**Results for crystals that contain zinc: band gap, shear modulus, transverse speed of sound and elastic constant C12**

The table below lists the band gap, shear modulus, transverse speed of sound and elastic constant C12 of 9 crystals that contain zinc, all calculated with r2SCAN in GPAW 26.7.0.

| crystal | structure | band gap (eV) | shear modulus (GPa) | transverse speed of sound (km/s) | C12 (GPa) |
|---|---|---|---|---|---|
| ZnCu2SiS4 | I-4 | 2.03 | 38.20 | 3.1 | 67.9 |
| ZnS | zinc blende | 2.73 | 36.69 | 3.0 | 64.8 |
| MgZn2S3 | P3m1 | 2.92 | 29.21 | 2.9 | 50.7 |
| ZrZn | CsCl type | 0.00 | 52.48 | 2.7 | 95.0 |
| Zn6Mo | Fm-3m | 0.00 | 50.98 | 2.6 | 87.7 |
| HfZn2 | cubic Laves | 0.00 | 68.58 | 2.5 | 76.8 |
| LiZnSb | half-Heusler | 1.24 | 31.36 | 2.5 | 30.7 |
| ZnIr | CsCl type | 0.00 | 89.92 | 2.4 | 188.9 |
| ZnCd2Se3 | I-4m2 | 1.18 | 19.04 | 1.9 | 31.1 |

On the whole, the band gap and the shear modulus move in opposite directions: a larger band gap tends to come with a lower shear modulus. The trend breaks for ZnS and ZnCd2Se3. ZnS has a band gap of 2.73 eV and ZnCd2Se3 one of 1.18 eV, yet the shear modulus is 36.69 GPa for ZnS and 19.04 GPa for ZnCd2Se3, so higher for ZnS. The mean band gap is 2.56 eV for the 3 crystals that contain sulfur and 0.40 eV for all other crystals in the table.